**Films that contain lead: ionisation energy and electron affinity**

The ionisation energy and electron affinity given here for 11 films that contain lead were obtained by calculation, using PBE as implemented in GPAW 26.7.0.

\begin{tabular}{lrrrr}
\hline
crystal & crystal structure & film & ionisation energy (eV) & electron affinity (eV) \\
\hline
Ba2PbO4(001) & I4/mmm & 13.4 Å & 4.0 & 2.567 \\
Pb2SeS(100) & Pmmn & 4.3 Å & 4.8 & 3.173 \\
SnPbO2(110) & Imma & 3.9 Å & 4.7 & 3.210 \\
PbS(001) & rock salt & 18.0 Å & 4.5 & 3.354 \\
Mg2Pb(111) & antifluorite & 4.0 Å & 3.6 & 3.544 \\
PbSbBrO2(100) & I4mm & 7.9 Å & 5.5 & 3.553 \\
PbSe(110) & rock salt & 13.1 Å & 4.5 & 3.555 \\
MgSnPb4S6(110) & P2/m & 3.6 Å & 3.8 & 3.563 \\
SnPb4Te4Se(100) & Imm2 & 4.6 Å & 4.5 & 3.610 \\
SnPbTe2(010) & C2/m & 11.5 Å & 4.2 & 4.080 \\
PbAs2O6(11-20) & P-31m & 10.0 Å & 7.3 & 4.473 \\
\hline
\end{tabular}

Of all crystals in the table, PbAs2O6(11-20) has the highest ionisation energy (7.3 eV) and Mg2Pb(111) the lowest (3.6 eV). There is no clear connection between the electron affinity and the ionisation energy among these crystals. With an electron affinity of 3.553 eV for PbSbBrO2(100) and 3.563 eV for MgSnPb4S6(110), the two are close in this respect. Their ionisation energy, however, differs clearly, at 5.5 eV against 3.8 eV. The 4 crystals that contain oxygen have a mean ionisation energy of 5.4 eV, and the others one of 4.3 eV.